# On the maximum atomic spin moment and density of states near the Fermi level of point defects in crystals that contain carbon

The table below lists the maximum atomic spin moment and density of states near the Fermi level of 7 point defects in crystals that contain carbon. All values were calculated with PBE in VASP.

| crystal | crystal structure | defect | max. spin moment of an atom (μB) | DOS within 0.4 eV of the Fermi level (states/eV per atom) |
|---|---|---|---|---|
| CrMoCN | Pmm2 | Mo-on-Cr antisite, cell of 32 atoms | 0.164 | 0.437 |
| TiWCN | P3m1 | 25% Ta | 0.586 | 0.377 |
| V3C2F | P-4m2 | 8.33% Sn | 0.683 | 0.780 |
| Ta2VSi3C6 | P3m1 | 4.17% N | 0.748 | 0.404 |
| Cr2W2CN | P4mm | Cr-on-W antisite (next to 1 C and 4 N), cell of 24 atoms | 2.067 | 0.507 |
| Ta2NbC3 | Immm | 10% Mn | 2.680 | 0.368 |
| Fe8CN | Fm-3m | C-on-N antisite, cell of 40 atoms | 3.005 | 1.081 |

At 1.081 states/eV per atom, the density of states near the Fermi level of the C-on-N antisite in Fe8CN is the highest in the table. At the other end stands Ta2NbC3 with 10% Mn, with 0.368 states/eV per atom. The density of states near the Fermi level does not follow the maximum atomic spin moment in any evident way.